Here are the electronic permittivity and birefringence I calculated for 7 crystals of three elements, using SG4 as implemented in VASP. I should add that the structures used here had already been relaxed with r2SCAN.

```
crystal	structure	electronic relative permittivity	birefringence, extraordinary less ordinary index
Mg2SeS	I-42d	4.485	0.00
Sr2TiO4	I4/mmm	5.054	-0.07
MgTiO3	R3c	5.116	-0.12
CaTiO3	R3c	5.798	-0.09
SrTiO3	R3c	6.165	-0.03
CdTiO3	R3c	6.355	-0.18
Zn2SeS	I-42d	6.691	0.00
```

Between the electronic permittivity and the birefringence I can see no clear relation in this table. The highest electronic permittivity belongs to Zn2SeS and the lowest electronic permittivity belongs to Mg2SeS, with values of 6.691 and 4.485. With each step down the group for the one element that changes, the electronic permittivity increases, as the series MgTiO3 5.116, CaTiO3 5.798, SrTiO3 6.165 shows.